## Crystals that contain germanium: mean nearest-neighbour distance, formation energy and density

The following table gathers calculated mean nearest-neighbour distance, formation energy and density for 6 crystals that contain germanium. The calculations were performed in Quantum ESPRESSO at the PBE+D2 level. The mean atomic mass depends only on the formula and is therefore not a calculated quantity.

```
crystal,structure,mean nearest-neighbour distance (Å),mean atomic mass (u),formation energy (eV/atom),density (g/cm³)
Sc2Ge2Te5,P-3m1,2.891,97.0,-0.66,5.788
SrGeN2,P4/nmm,2.042,47.1,-0.56,5.563
Sc2Ge2Se5,P-3m1,2.699,70.0,-0.98,5.051
Si4Ge3C,P-43m,2.141,42.8,0.19,3.988
Si4GeC3,P-43m,1.990,27.6,0.17,3.643
Sc2Ge2S5,P-3m1,2.582,43.9,-1.16,3.571
```

Of the crystals in the table, Sc2Ge2Te5 has the largest mean nearest-neighbour distance, at 2.891 Å, and Si4GeC3 the smallest, at 1.990 Å. On the whole, crystals with a larger mean nearest-neighbour distance also have a higher mean atomic mass, though the tendency is not without exceptions. Compare Si4Ge3C with SrGeN2. With 2.141 Å against 2.042 Å, Si4Ge3C has a larger mean nearest-neighbour distance, yet its mean atomic mass of 42.8 u is lower than the 47.1 u of SrGeN2. In the series Sc2Ge2S5 2.582 Å, Sc2Ge2Se5 2.699 Å, Sc2Ge2Te5 2.891 Å, only one element changes, moving down a group of the periodic table, and the mean nearest-neighbour distance rises at each step.